For 9 crystals of space group Imm2, I calculated the densities of states near the Fermi level with PBE, using SIESTA. The values are collected below. The geometries used here come from an earlier relaxation with PBEsol. The mean atomic mass follows from the formula alone and was not calculated.

| crystal | mean atomic mass (u) | DOS within 0.2 eV of the Fermi level (states/eV per atom) |
|---|---|---|
| AlB2PN2 | 17.93 | 0.09 |
| GaB2PN2 | 25.06 | 0.12 |
| InB2PN2 | 32.57 | 0.08 |
| Al2InAsN2 | 45.29 | 0.15 |
| ZrHfTiN3 | 59.93 | 0.37 |
| TiMo3CN | 60.29 | 0.48 |
| TaNb2CN2 | 67.80 | 0.36 |
| WMo3N2 | 83.28 | 0.54 |
| Ta2GeTe | 140.53 | 0.24 |

Crystals with a higher mean atomic mass tend to have a higher density of states near the Fermi level as well, although the trend is not strict. This does not hold for Ta2GeTe and TiMo3CN. Although the mean atomic mass of Ta2GeTe is higher (140.53 u compared with 60.29 u), its density of states near the Fermi level is lower (0.24 states/eV per atom compared with 0.48 states/eV per atom). The density of states near the Fermi level ranges from 0.08 states/eV per atom for InB2PN2 to 0.54 states/eV per atom for WMo3N2.